# Calculated band gap and mean nearest-neighbour distance of films with (0001) faces

We calculated the band gap and mean nearest-neighbour distance of 8 films with (0001) faces with r2SCAN in the unnamed plane-wave code. The table collects the results.

```
crystal        crystal structure                     film  band gap (eV)  mean nearest-neighbour distance (Å)
SiO2(0001)                P3_221                    7.3 Å            4.4                                 1.58
TiZnO3(0001)                 R-3                   13.8 Å            3.5                                 1.89
TiNiO3(0001)                 R-3                    9.2 Å            1.6                                 1.86
InCu3O2(0001)               R-3m                   13.0 Å            0.4                                 1.93
W4Mo(0001)                  R-3m                   13.6 Å            0.0                                 2.64
Ti3Ga(0001)             P6_3/mmc                   20.7 Å            0.0                                 2.78
Co3Rh2(0001)                   –  10 Å, Rh at the surface            0.0                                 2.45
Mg2PtSn(0001)           P6_3/mmc                   16.9 Å            0.0                                 2.72
```

In general, the band gap is smaller for crystals whose mean nearest-neighbour distance is larger. Compared with TiNiO3(0001), TiZnO3(0001) has the larger mean nearest-neighbour distance (1.89 Å against 1.86 Å), yet its band gap is larger, at 3.5 eV against 1.6 eV. The 4 crystals that contain oxygen have a mean band gap of 2.5 eV, the others one of 0.0 eV.